## Calculated ionisation energy, band gap and electron affinity of single layers

Below are 8 single layers with their ionisation energy, band gap and electron affinity, as calculated in VASP 6.6.1 with vdW-DF-cx. The crystal structures had been relaxed with PBE+D3(BJ) before these calculations.

```
crystal,ionisation energy (eV),band gap (eV),electron affinity (eV)
AuBr,5.4,1.847,3.6
Cu2WS4,5.8,1.612,4.1
ZrHf2S6,6.4,1.121,5.3
HfTiN2Cl2,6.4,1.107,5.3
MoTe4Br,5.2,1.024,4.2
In2Cd2O5,7.9,0.903,7.0
SnSe2,6.0,0.718,5.3
GeSn2Se6,5.9,0.345,5.5
```

- The ionisation energy ranges from 5.2 eV for MoTe4Br up to 7.9 eV for In2Cd2O5.
- On the whole, the ionisation energy and the electron affinity go up together: a higher ionisation energy tends to come with a larger electron affinity.
- ZrHf2S6 and GeSn2Se6 do not follow this. The ionisation energy of ZrHf2S6 is higher (6.4 eV versus 5.9 eV), but its electron affinity of 5.3 eV is smaller than the 5.5 eV of GeSn2Se6.
- Cu2WS4 and GeSn2Se6 are a good example that a similar ionisation energy does not mean a similar electron affinity: 5.8 eV and 5.9 eV, but 4.1 eV and 5.5 eV.